### Results for crystals that contain silicon: net spin moments per atom

The table below lists the net spin moments per atom of 12 crystals that contain silicon, calculated with PW91 in FLEUR MaX-R8.1. Before these calculations, all structures had been relaxed with PBE. The calculations do not produce the mean atomic mass, which is determined by the formula of each crystal.

```
crystal        structure  net moment per atom (μB)  mean atomic mass (u)
FeCo2Si          Heusler                      1.33                    50
LiFe6SiGe3           R3m                      0.87                    53
Ti3Co3SiGe2          P-6                      0.02                    55
Co5Si3Ge2         P4/mmm                      0.30                    52
Ti3Co3Si2Ge          P-6                      0.00                    50
YMn6Si3Ge2Sn       P-6m2                      0.87                    59
YMn6SiGe2Sn3       P-6m2                      0.92                    73
Co7SiGe             P3m1                      0.97                    57
YMn6Si2Ge2Sn2     P6/mmm                      0.90                    66
YMn6Si4Ge2        P6/mmm                      0.85                    52
Fe6SiGe           P4/mmm                      1.57                    54
Fe3Si              Fm-3m                      1.25                    49
```

Of the crystals listed, Fe6SiGe has the largest net spin moment per atom (1.57 μB) and Ti3Co3Si2Ge the smallest (0.00 μB). In this table, the net spin moment per atom and the mean atomic mass show no clear relationship. The 4 crystals that contain iron have a mean net spin moment per atom of 1.26 μB, compared with 0.60 μB for the rest.